# Films with (010) faces compared by surface energy, density of states near the Fermi level and work function

The table below holds calculated values of surface energy, density of states near the Fermi level and work function for 12 films with (010) faces. All of them come from PBEsol runs in Quantum ESPRESSO.

```json
[
  {"crystal": "TiIrSi2(010)", "crystal structure": "Pmc2_1", "film": "4.6 Å", "surface energy (J/m²)": 1.734, "DOS within 0.2 eV of the Fermi level (states/eV per atom)": 0.74, "work function (eV)": 4.8},
  {"crystal": "TiSi(010)", "crystal structure": "Cmmm", "film": "8.3 Å", "surface energy (J/m²)": 1.397, "DOS within 0.2 eV of the Fermi level (states/eV per atom)": 0.84, "work function (eV)": 3.6},
  {"crystal": "Al2CoNi(010)", "crystal structure": "Pmc2_1", "film": "4.9 Å", "surface energy (J/m²)": 1.732, "DOS within 0.2 eV of the Fermi level (states/eV per atom)": 0.48, "work function (eV)": 3.8},
  {"crystal": "Al6Ni5Cu(010)", "crystal structure": "Cmmm", "film": "6.1 Å", "surface energy (J/m²)": 1.777, "DOS within 0.2 eV of the Fermi level (states/eV per atom)": 0.48, "work function (eV)": 4.7},
  {"crystal": "HfV3(010)", "crystal structure": "Cmmm", "film": "9.2 Å", "surface energy (J/m²)": 1.880, "DOS within 0.2 eV of the Fermi level (states/eV per atom)": 1.50, "work function (eV)": 4.3},
  {"crystal": "Zr3CN2(010)", "crystal structure": "Immm", "film": "4.6 Å", "surface energy (J/m²)": 1.775, "DOS within 0.2 eV of the Fermi level (states/eV per atom)": 0.45, "work function (eV)": 2.5},
  {"crystal": "NaLiTi2O4(010)", "crystal structure": "C2/m", "film": "7.3 Å", "surface energy (J/m²)": 1.352, "DOS within 0.2 eV of the Fermi level (states/eV per atom)": 0.30, "work function (eV)": 2.1},
  {"crystal": "MgSb2(010)", "crystal structure": "P2_1/m", "film": "4.0 Å", "surface energy (J/m²)": 0.478, "DOS within 0.2 eV of the Fermi level (states/eV per atom)": 0.45, "work function (eV)": 4.3},
  {"crystal": "Si2Ge3Pb(010)", "crystal structure": "Imm2", "film": "12.2 Å", "surface energy (J/m²)": 1.042, "DOS within 0.2 eV of the Fermi level (states/eV per atom)": 0.21, "work function (eV)": 4.7},
  {"crystal": "WP2(010)", "crystal structure": "Cmc2_1", "film": "5.6 Å", "surface energy (J/m²)": 1.664, "DOS within 0.2 eV of the Fermi level (states/eV per atom)": 0.80, "work function (eV)": 5.1},
  {"crystal": "PdSe2(010)", "crystal structure": "Pa-3", "film": "6.4 Å", "surface energy (J/m²)": 0.329, "DOS within 0.2 eV of the Fermi level (states/eV per atom)": 0.25, "work function (eV)": 5.0},
  {"crystal": "NbWSi4(010)", "crystal structure": "P2_1/m", "film": "6.9 Å", "surface energy (J/m²)": 2.381, "DOS within 0.2 eV of the Fermi level (states/eV per atom)": 0.67, "work function (eV)": 4.2}
]
```

The table reveals no clear link between the work function and the surface energy.